# Point defects in crystals that contain silicon: maximum atomic spin moment and gap between filled and empty levels

The table lists the maximum atomic spin moment and gap between filled and empty levels of 10 point defects in crystals that contain silicon, calculated with AM05 in VASP. The structures were not relaxed with the method used here but were obtained earlier with PBE.

```
crystal     crystal structure                                                               defect  max. spin moment of an atom (μB)  gap between filled and empty levels (eV)
Si5Ge7N16                  P1                                            C-doped, cell of 28 atoms                              0.37                                      0.71
SiGe5N8                    Pm                                            C-doped, cell of 28 atoms                              0.37                                      0.44
BaSi6N8                  Imm2                                            C-doped, cell of 30 atoms                              0.33                                      0.44
Hf2SiGeO8                 I-4                                           Ta-doped, cell of 24 atoms                              0.67                                      0.35
ZrSi5N8                   I-4                           N vacancy (next to 3 Si), cell of 27 atoms                              0.17                                      0.08
SiSnC2                   P3m1                                     C interstitial, cell of 37 atoms                              0.34                                      0.03
SiGe                     R-3m                                         Ge vacancy, cell of 51 atoms                              0.00                                      0.00
Si4Ge3C                    Pm                            C vacancy (site 2 of 2), cell of 31 atoms                              0.00                                      0.00
Ti2Pt2SiGe                R3m  V-doped, −0.8% biaxial strain in the (0001) plane, cell of 24 atoms                              1.07                                      0.00
Si5GeN8                    Pm                           Si vacancy (site 5 of 5), cell of 27 atoms                              0.64                                      0.00
```

The table shows no clear relation between gap between filled and empty levels and maximum atomic spin moment.